**Crystals that contain tin compared by density, density of states near the Fermi level, mean nearest-neighbour distance and formation energy**

The table below gathers 9 crystals that contain tin and gives their density, density of states near the Fermi level, mean nearest-neighbour distance and formation energy, all calculated with r2SCAN in VASP 6.6.1.

| crystal | structure | density (g/cm³) | DOS within 0.2 eV of the Fermi level (states/eV per atom) | mean nearest-neighbour distance (Å) | formation energy (eV/atom) |
|---|---|---|---|---|---|
| ScAuSn | P6_3/mmc | 9.616 | 0.774 | 2.8512 | −0.6242 |
| LuPd2Sn | Heusler | 11.325 | 0.411 | 2.8892 | −0.9023 |
| Zr3GeSn2 | Cm | 7.360 | 0.385 | 2.8235 | −0.5010 |
| MgNi2Sn | Heusler | 7.585 | 0.483 | 2.6455 | −0.2521 |
| NiAu3Sn4 | P2/m | 10.962 | 0.353 | 2.6844 | −0.1509 |
| In2Cu3Sn | Amm2 | 8.172 | 0.349 | 2.6454 | 0.1590 |
| Si3GeSn2 | Cm | 4.397 | 0.053 | 2.4533 | 0.1172 |
| MgSnP | P4/nmm | 4.270 | 0.161 | 2.5385 | −0.3010 |
| V4Ge5Sn | I-4 | 6.280 | 0.828 | 2.4285 | 0.2168 |

As a rule, crystals with a larger mean nearest-neighbour distance here have a lower formation energy, though the pattern is not without exceptions. NiAu3Sn4 and MgSnP go against the tendency: NiAu3Sn4 has the larger mean nearest-neighbour distance of the two (2.6844 Å against 2.5385 Å), while its formation energy is higher (−0.1509 eV/atom against −0.3010 eV/atom). LuPd2Sn has the lowest formation energy in the table (−0.9023 eV/atom), and V4Ge5Sn the highest (0.2168 eV/atom).